**Computed density and mean nearest-neighbour distance: crystals of space group Cm that contain tellurium**

This page collects calculated density and mean nearest-neighbour distance for 10 crystals of space group Cm that contain tellurium. The calculations were carried out in MACE at the MACE-MPA-0+D3(BJ) level. Unlike the other columns, the mean atomic mass follows directly from the formula.

| crystal | mean atomic mass (u) | density (g/cm³) | mean nearest-neighbour distance (Å) |
|---|---|---|---|
| Zn5CdTe2S4 | 68.6 | 4.98 | 2.40 |
| Ga4TeSe3 | 80.4 | 5.19 | 2.47 |
| Zn4TeSe3 | 78.3 | 5.39 | 2.47 |
| Zn3In3AsP2Te3 | 88.4 | 5.34 | 2.49 |
| Hf2TeSe3 | 120.2 | 7.79 | 2.70 |
| Zn3Cd5Te8 | 111.2 | 5.68 | 2.72 |
| BiSb3Te3SeS2 | 110.0 | 6.42 | 2.90 |
| GeSnSb4Te8 | 121.4 | 6.51 | 2.98 |
| Bi3Sb3Te6Se2S | 129.9 | 7.02 | 3.00 |
| GeSnBi4Te8 | 146.3 | 7.45 | 3.03 |

The largest mean nearest-neighbour distance in the table is found for GeSnBi4Te8 (3.03 Å), the smallest for Zn5CdTe2S4 (2.40 Å). When the crystals are compared by mean nearest-neighbour distance, those with the larger values are mostly found to have a higher mean atomic mass too. An exception is found for BiSb3Te3SeS2 and Hf2TeSe3: the mean nearest-neighbour distance of BiSb3Te3SeS2 is larger (2.90 Å against 2.70 Å), yet its mean atomic mass is lower (110.0 u against 120.2 u).

Not all of these crystals are necessarily possible to make. Calculations of this kind cannot show this, and some of the crystals exist only on paper.